**Calculated volume per atom and Young's modulus for crystals that contain carbon**

This table records the calculated volume per atom and Young's modulus for 17 crystals that contain carbon. All calculations were done with PET-OMAD-S in UPET.

```
crystal            volume per atom (Å³)  Young's modulus (GPa)
SiC3 (P-4m2)                        7.9                 563.45
ZrTiW2C4 (C2/m)                    10.7                 440.96
Ti4B3C (Pm)                        10.0                 420.86
Hf3CN2 (I4/mmm)                    11.7                 411.06
HfTa3C4 (I4/mmm)                   11.2                 404.42
HfTa2Nb2C5 (P-1)                   11.2                 390.75
Ta4BC (I422)                       13.0                 371.60
Si3GeC2 (C222)                     13.3                 241.76
WSiC2 (Pm)                         11.6                 230.10
TiNbC2 (P-6m2)                     12.5                 211.38
Hf3AlC (Cmcm)                      17.0                 198.96
GeSn4C3 (Amm2)                     18.7                 131.43
Sn2CS (P6_3/mmc)                   17.7                 128.30
Ge7C (C2/m)                        19.7                 117.65
Zr3SnC4 (P-43m)                    16.1                 108.85
Lu2MgC2 (P-3m1)                    14.7                  87.54
Sr2AgCBr (P4/mmm)                  24.3                  61.09
```

Across the table, the Young's modulus was generally lower for crystals whose volume per atom was larger. GeSn4C3 did not follow this tendency. Its volume per atom was larger than that of Lu2MgC2 (18.7 Å³ against 14.7 Å³), yet its Young's modulus was higher, at 131.43 GPa against 87.54 GPa. Likewise, HfTa2Nb2C5 had a Young's modulus of 390.75 GPa while Hf3CN2 had one of 411.06 GPa, which was higher, even though Hf3CN2 had the larger volume per atom (11.7 Å³ against 11.2 Å³). The volume per atom ranged from 7.9 Å³ for SiC3 to 24.3 Å³ for Sr2AgCBr, so these two crystals had the smallest and the largest volume per atom in the set.